Crystals that contain carbon compared by density and mean nearest-neighbour distance

Below you will find 10 crystals that contain carbon, each with its density and mean nearest-neighbour distance. These numbers were calculated, not measured: the method is PBEsol, and the program is VASP.

```
crystal	structure	density (g/cm³)	mean nearest-neighbour distance (Å)
ZrTa4C5	R-3m	12.89	2.2310
Ta5C6	P6_3/mcm	12.62	2.1899
Hf2TiC2N	I4mm	10.89	2.2087
Ta2Nb3VC6	C2/m	9.90	2.1728
TaSnC2	P3m1	9.05	2.1116
ScTaC2	R-3m	9.05	2.2340
Ti6VC2N5	R3m	5.48	2.0932
Cs3RbCuIrC4	P3m1	4.79	2.1989
MnCdC2O6	R-3	4.44	1.4827
BaSnC2S2N2Cl2	Pm	3.45	1.8999
```

Of all the crystals in the table, ZrTa4C5 has the highest density, 12.89 g/cm³, and BaSnC2S2N2Cl2 has the lowest, 3.45 g/cm³. As a general tendency, the density is higher where the mean nearest-neighbour distance is larger. The trend is not followed by ScTaC2 and Ta5C6. The mean nearest-neighbour distance of ScTaC2 is larger (2.2340 Å, against 2.1899 Å for Ta5C6), while the density of ScTaC2, at 9.05 g/cm³, is lower than the 12.62 g/cm³ of Ta5C6. Likewise, Cs3RbCuIrC4 has a larger mean nearest-neighbour distance than TaSnC2 (2.1989 Å and 2.1116 Å), and still its density (4.79 g/cm³) is lower than that of TaSnC2 (9.05 g/cm³). Ta5C6 and Cs3RbCuIrC4 have nearly the same mean nearest-neighbour distance (2.1899 Å and 2.1989 Å), but clearly different values of the density: 12.62 g/cm³ and 4.79 g/cm³. Averaged over the 5 crystals that contain tantalum, the density is 10.70 g/cm³. Over all the others, it is 5.81 g/cm³.